Worked example: density and volume per atom of crystals of two elements

Here we look at 18 crystals of two elements. Their density and volume per atom were calculated with PBE, using VASP 6.6.1, and are collected in the table.

| crystal | structure | density (g/cm³) | volume per atom (Å³) |
|---|---|---|---|
| NaBe | CsCl type | 1.37 | 19.35 |
| BeS | I4cm | 2.11 | 16.17 |
| Na2Se | antifluorite | 2.58 | 26.86 |
| TiAl3 | P1 | 3.30 | 16.20 |
| C3N | P6_3/mmc | 3.39 | 6.12 |
| Ba5Y3 | P6/mmm | 4.32 | 45.77 |
| YV | CsCl type | 5.39 | 21.56 |
| Pr4Hg | R-3m | 5.53 | 45.87 |
| Ge2Sb | Pnnm | 5.59 | 26.42 |
| InAs5 | P6/mmm | 6.10 | 22.22 |
| Ga2Ge | I4/mmm | 6.12 | 19.17 |
| NbC2 | R-3m | 6.38 | 10.15 |
| Sn3Te | Pm-3n | 6.84 | 29.36 |
| HfSi3 | Cu3Au type | 6.96 | 15.66 |
| DyBe | P2_1/c | 7.28 | 19.55 |
| Pb2C | antifluorite | 9.83 | 24.01 |
| Ta4Mo | Im-3m | 12.47 | 21.83 |
| Os4C | Pm-3m | 19.55 | 13.13 |

If we sort the crystals by density, the volume per atom goes up and down without a clear pattern. We use the relation density = mean atomic mass / volume per atom. For a mass in u and a volume in Å³, the result times 1.6605 is the density in g/cm³. In this set, no crystal has a density above that of Os4C (19.55 g/cm³), and none has one below that of NaBe (1.37 g/cm³). PBE usually gives volumes slightly larger than measured, and so densities slightly too low.